**Calculated maximum zone-centre phonon frequency without LO shift and volume per atom of crystals of space group I4mm that contain oxygen**

Listed are 12 crystals of space group I4mm that contain oxygen with their maximum zone-centre phonon frequency without LO shift and volume per atom, as calculated by SevenNet-0 in SevenNet 0.13.0.

```
crystal	max. phonon at Γ, no LO shift (cm⁻¹)	volume per atom (Å³)
HfCdCu2O4	510.0	12.21
Sr2CaZr2O7	738.1	15.15
HfRuPb2O6	731.2	13.62
SnPbSeO2	480.7	17.99
SnPbSO2	510.1	16.77
TiNbPb2O6	649.8	13.32
BaTa2Al2Pb3O12	903.6	12.73
Sr3HfTiO7	695.3	14.17
CeCdCuO4	464.2	12.85
TaSbO5	996.1	18.85
LaYCdO4	649.1	15.35
ZrTiGe2O6	893.6	13.57
```

For the crystals listed, the volume per atom shows no clear dependence on the maximum zone-centre phonon frequency without LO shift. Although the maximum zone-centre phonon frequency without LO shift is almost equal for HfCdCu2O4 and SnPbSO2 (510.0 cm⁻¹ against 510.1 cm⁻¹), the volume per atom differs clearly, at 12.21 Å³ and 16.77 Å³.

Some of the crystals considered exist only on paper. Calculations of this kind do not settle whether all of them can be made.